Surface energy and band gap for a set of films that contain oxygen

The table lists 10 films that contain oxygen with their surface energy and band gap, all calculated with PBEsol in GPAW.

```
crystal        crystal structure    film  surface energy (J/m²)  band gap (eV)
AlCoO3(0001)                 R-3  17.1 Å                    1.6            0.7
TiVO4(100)               P-42_1m   9.1 Å                    0.7            0.0
InAu3O2(0001)               R-3m   6.8 Å                    0.1            0.5
TiO(100)                    C2/m  12.3 Å                    2.3            0.0
SnO2(110)                 rutile  16.8 Å                    1.2            0.7
CuPtO2(110)                 Pmna   4.9 Å                    1.4            0.0
SrSO3(010)                P2_1/m  15.7 Å                    0.6            3.9
ScAlO3(100)                 C2/m   6.2 Å                    0.6            4.5
HfO2(001)                 rutile   6.4 Å                    1.7            4.2
In2CO(11-20)               P-6m2   7.7 Å                    0.8            0.0
```

Knowing the surface energy of a crystal in this set says little about its band gap.